## Crystals of three elements: minimum direct gaps

The table lists 9 crystals of three elements together with their minimum direct gaps, calculated with BLYP in VASP. Structural relaxation preceded the calculations and was carried out with HSE06. Mean atomic masses are included for reference. They are fixed by the formula and are not calculated quantities.

```
crystal	structure	minimum direct gap (eV)	mean atomic mass (u)
Ge2Bi2S5	Cm	0.8	80
Ba4SrO5	I4/m	2.3	72
Ba4PbO5	I4/m	2.7	84
ZnGeS3	R-3	1.0	47
Ge2Bi2Se5	Cm	0.5	106
ZnGeO3	R-3	2.8	37
Ge2Bi2Te5	Cm	0.4	133
HfTi3O8	Immm	2.2	38
GaAlSb2	I-42d	0.6	85
```

Crystals with a higher mean atomic mass tend to have a smaller minimum direct gap. A counterexample is provided by Ba4PbO5 and ZnGeS3. The mean atomic mass is 84 u for Ba4PbO5 and 47 u for ZnGeS3, so that of Ba4PbO5 is higher. The minimum direct gap is 2.7 eV for Ba4PbO5 and 1.0 eV for ZnGeS3, so that of Ba4PbO5 is larger. The 4 crystals that contain oxygen have a mean minimum direct gap of 2.5 eV. For the remaining crystals the mean is 0.7 eV. The series Ge2Bi2S5 0.8 eV, Ge2Bi2Se5 0.5 eV, Ge2Bi2Te5 0.4 eV differs in one element only, taken from successive periods of the same group. The minimum direct gap decreases monotonically along it. A similar mean atomic mass does not imply a similar minimum direct gap. For Ba4PbO5 and GaAlSb2 the mean atomic mass is 84 u and 85 u, while the minimum direct gap is 2.7 eV and 0.6 eV.